## The elastic constant C33, density, maximum zone-centre phonon frequency without LO shift and elastic constant C12 of crystals that contain iridium

The table lists the elastic constant C33, density, maximum zone-centre phonon frequency without LO shift and elastic constant C12 of 13 crystals that contain iridium. All values were calculated with PET-OMat-S in UPET 0.3.1.

<table>
<tr><th>crystal</th><th>C33 (GPa)</th><th>density (g/cm³)</th><th>max. phonon at Γ, no LO shift (cm⁻¹)</th><th>C12 (GPa)</th></tr>
<tr><td>Ir2SiGe (P4/mmm)</td><td>391.6</td><td>13.9</td><td>406</td><td>103</td></tr>
<tr><td>HfIrSi (P-62m)</td><td>288.4</td><td>13.9</td><td>382</td><td>135</td></tr>
<tr><td>ZnIrP2 (R3m)</td><td>119.1</td><td>6.9</td><td>370</td><td>111</td></tr>
<tr><td>AlCoIr2 (P3m1)</td><td>458.0</td><td>14.4</td><td>369</td><td>147</td></tr>
<tr><td>Al6Pt3Ir (P3m1)</td><td>268.8</td><td>9.7</td><td>355</td><td>110</td></tr>
<tr><td>AlCuIr (P3m1)</td><td>304.4</td><td>11.3</td><td>350</td><td>116</td></tr>
<tr><td>KGdIr2Se6 (P4/mmm)</td><td>140.9</td><td>7.3</td><td>304</td><td>57</td></tr>
<tr><td>MnAl2Pt4Ir (R-3m)</td><td>201.9</td><td>14.9</td><td>288</td><td>213</td></tr>
<tr><td>Co10NiIr (P3m1)</td><td>337.5</td><td>10.3</td><td>287</td><td>118</td></tr>
<tr><td>Pd2Ir2SiGe (P-6m2)</td><td>320.3</td><td>13.3</td><td>280</td><td>352</td></tr>
<tr><td>Co2NiIr (R-3m)</td><td>375.0</td><td>12.6</td><td>263</td><td>131</td></tr>
<tr><td>MgIrAs2 (R3m)</td><td>78.2</td><td>6.4</td><td>254</td><td>88</td></tr>
<tr><td>Co2AgIr (P4/mmm)</td><td>210.0</td><td>12.7</td><td>221</td><td>132</td></tr>
</table>

Ir2SiGe has the highest maximum zone-centre phonon frequency without LO shift in the table, at 406 cm⁻¹. Co2AgIr has the lowest, at 221 cm⁻¹. No clear trend links the maximum zone-centre phonon frequency without LO shift to the elastic constant C33 in these crystals. Of the crystals listed, 3 contain silicon. Their maximum zone-centre phonon frequency without LO shift averages 356 cm⁻¹, against 306 cm⁻¹ for the others.